## Results for crystals that contain arsenic: band gap, density and mean nearest-neighbour distance

Using the unnamed code at the r2SCAN level, we calculated the band gap, density and mean nearest-neighbour distance of 20 crystals that contain arsenic. The values are listed below.

| crystal | structure | band gap (eV) | density (g/cm³) | mean nearest-neighbour distance (Å) |
|---|---|---|---|---|
| Al5AsN4 | I-4 | 2.38 | 3.61 | 1.9539 |
| Al4GaInAs2P4 | C2 | 1.76 | 3.55 | 2.4055 |
| AlGa3AsP3 | Cm | 1.76 | 4.01 | 2.3712 |
| Al5InSbAs3P2 | P1 | 1.69 | 3.81 | 2.4443 |
| AlIn5AsP5 | P3m1 | 0.94 | 4.55 | 2.5150 |
| Al6SbAs5 | P3m1 | 0.87 | 3.81 | 2.4717 |
| AlGa2InAs4 | Cm | 0.86 | 4.99 | 2.4760 |
| Ba2Zn3As2O2 | I4/mmm | 0.65 | 6.26 | 2.4402 |
| Ga3InAs4 | P-43m | 0.56 | 5.37 | 2.4880 |
| GaB5Sb2As4 | Cm | 0.50 | 5.58 | 2.1400 |
| Al5Ga2InSb4As4 | P1 | 0.32 | 4.47 | 2.5338 |
| In7As5P2 | R3m | 0.29 | 5.31 | 2.6061 |
| LaPd2AsP | I4mm | 0.00 | 8.15 | 2.5789 |
| CdPbAsP | Cc | 0.00 | 6.20 | 2.6075 |
| In4As2PN | R3m | 0.00 | 5.57 | 2.4433 |
| ZnTlAsSe | R3m | 0.00 | 6.54 | 2.5189 |
| Zn3Sn2As2O2 | I4/mmm | 0.00 | 6.69 | 2.3850 |
| Ga2InBAs4 | P3m1 | 0.00 | 5.37 | 2.3427 |
| Li5MoAsPN | Pmmm | 0.00 | 3.54 | 2.1831 |
| GaInAs2 | C2/m | 0.00 | 6.64 | 2.7119 |

Crystals with a higher density tend to have a smaller band gap, although the trend is not perfect. The trend does not hold everywhere. Compare Ba2Zn3As2O2 and Li5MoAsPN, with a density of 6.26 g/cm³ and 3.54 g/cm³ respectively. Although Ba2Zn3As2O2 has the higher density, its band gap of 0.65 eV is larger than the 0.00 eV found for Li5MoAsPN. Of the crystals in the table, LaPd2AsP has the highest density (8.15 g/cm³) and Li5MoAsPN the lowest density (3.54 g/cm³).